For 8 crystals that contain oxygen, the table shows the band gaps. These were obtained from AM05 calculations in VASP. The geometry of each crystal was relaxed beforehand, using PBEsol. The column with the mean atomic mass is not a computed result. It is derived from the formula.

| crystal | structure | band gap (eV) | mean atomic mass (u) |
|---|---|---|---|
| Ti3N2O3 | Cmc2_1 | 1.72 | 27.5 |
| TaNbO5 | I4mm | 1.25 | 50.6 |
| AlGa3O6 | Cm | 2.74 | 33.2 |
| MgHfTiO5 | Amm2 | 3.06 | 41.3 |
| Ti2SnPb3O9 | P4/mmm | 1.71 | 65.3 |
| HfNbPb2O6 | P4/mmm | 0.00 | 78.2 |
| Nb3N2O3 | Cmc2_1 | 0.00 | 44.3 |
| SrCaW2O6 | P4/mmm | 0.00 | 59.1 |

Ti3N2O3 and Ti2SnPb3O9 are close in band gap (1.72 eV, 1.71 eV). They differ clearly in mean atomic mass (27.5 u, 65.3 u). In most cases, a larger band gap goes with a lower mean atomic mass. Ti2SnPb3O9 does not fit the pattern when set beside Nb3N2O3. Its band gap is larger (1.71 eV against 0.00 eV). Its mean atomic mass is higher (65.3 u against 44.3 u). MgHfTiO5 is another exception. Its band gap is larger than that of Ti3N2O3, at 3.06 eV against 1.72 eV. Yet its mean atomic mass is higher, at 41.3 u against 27.5 u. If only the 3 crystals that contain niobium are counted, the mean band gap is 0.42 eV. The other crystals give a mean of 1.85 eV.

These calculations do not show whether all of these crystals can be made. Some exist only on paper.